## The minimum direct gap and maximum zone-centre phonon frequency without LO shift of crystals of two elements

We consider here 13 crystals of two elements, whose minimum direct gap and maximum zone-centre phonon frequency without LO shift were computed with LDA in GPAW 26.7.0 and are listed in the table that follows.

```
crystal	structure	minimum direct gap (eV)	max. phonon at Γ, no LO shift (cm⁻¹)
SiO2	P3_121	6.031	1144.5
BN	P-6m2	4.324	1392.6
Li2S	antifluorite	4.301	397.0
Li2O	rutile	3.423	726.0
TiO2	I4_1/amd	2.435	637.3
SnO2	I4_1/amd	2.268	746.2
OsP4	P2_1/c	0.934	526.3
Au3N	ReO3 type	0.868	480.3
GaSe	P6_3/mmc	0.819	317.3
NiAs2	C2/c	0.524	334.7
PtAs2	C2/c	0.493	291.7
RuSi	P2_13	0.313	452.5
Si7Ge	P-43m	0.260	503.0
```

Of the crystals in the table, BN has the highest maximum zone-centre phonon frequency without LO shift, at 1392.6 cm⁻¹, and PtAs2 the lowest, at 291.7 cm⁻¹. In most cases, the crystal with the larger minimum direct gap of a given pair is also the one with the higher maximum zone-centre phonon frequency without LO shift. The tendency does not hold for Li2S and OsP4. Although the minimum direct gap of Li2S is larger (4.301 eV as against 0.934 eV), its maximum zone-centre phonon frequency without LO shift of 397.0 cm⁻¹ is lower than the 526.3 cm⁻¹ of OsP4. The 4 crystals that contain oxygen have a mean maximum zone-centre phonon frequency without LO shift of 813.5 cm⁻¹, the remainder one of 521.7 cm⁻¹. BN and Li2S have almost the same minimum direct gap (4.324 eV and 4.301 eV), but clearly different maximum zone-centre phonon frequencies without LO shift: 1392.6 cm⁻¹ and 397.0 cm⁻¹.